Minimum optical phonon frequency, density and volume per atom, calculated with GFN1-xTB in tblite 0.8.0, for 9 crystals that contain aluminium. Values are below.

```
crystal      structure  min. optical phonon at Γ (cm⁻¹)  density (g/cm³)  volume per atom (Å³)
AlP           wurtzite                               94              2.2                  21.5
Al5As4P            I-4                               89              3.6                  21.6
Al6AsP5             R3                               84              2.5                  21.4
Al8AsP7             Cm                               80              2.5                  21.4
Al3AsP2          P-4m2                               61              2.8                  21.5
Al4Ga3As3P4        R3m                               35              3.6                  22.0
Al2Ga3As4N         R3m                               34              4.6                  20.8
Al4SbP3            R3m                               22              3.0                  22.4
AlGa2SbP4        P-4m2                              -58              3.7                  23.4
```

Trend: higher density, lower minimum optical phonon frequency. It holds for most rows, not all. One case that does not fit: Al5As4P against Al3AsP2. The density of Al5As4P is higher (3.6 g/cm³ against 2.8 g/cm³). Its minimum optical phonon frequency is higher (89 cm⁻¹ against 61 cm⁻¹). Largest value of density is for Al2Ga3As4N (4.6 g/cm³). Smallest is for AlP (2.2 g/cm³). Split the table. The 3 crystals that contain gallium have a mean density of 4.0 g/cm³. The remaining ones have 2.8 g/cm³.

In the phonon table, a negative frequency stands for an imaginary one. Such a mode means the structure is unstable as given.